The table lists formation energy and band gap for 6 crystals of space group P4_2/m, calculated with PBE in VASP 6.6.1. Unlike the other columns, the mean atomic mass is fixed by the formula alone.

```
crystal     mean atomic mass (u)  formation energy (eV/atom)  band gap (eV)
PdS                           69                      -0.366          0.000
PdSe                          93                      -0.327          0.000
ZrAs2S6                       48                      -0.451          0.851
ZrP2S6                        38                      -0.681          1.548
SrCaZrTiO6                    36                      -3.205          2.731
BaSrHfSnO6                    62                      -2.814          3.784
```

Crystals with a larger band gap tend to have a lower formation energy. The tendency fails for BaSrHfSnO6 compared with SrCaZrTiO6. Its band gap is larger (3.784 eV against 2.731 eV), but its formation energy is higher (-2.814 eV/atom against -3.205 eV/atom). Averaged over the 3 crystals that contain sulfur, the band gap is 0.800 eV, against 2.172 eV for the rest.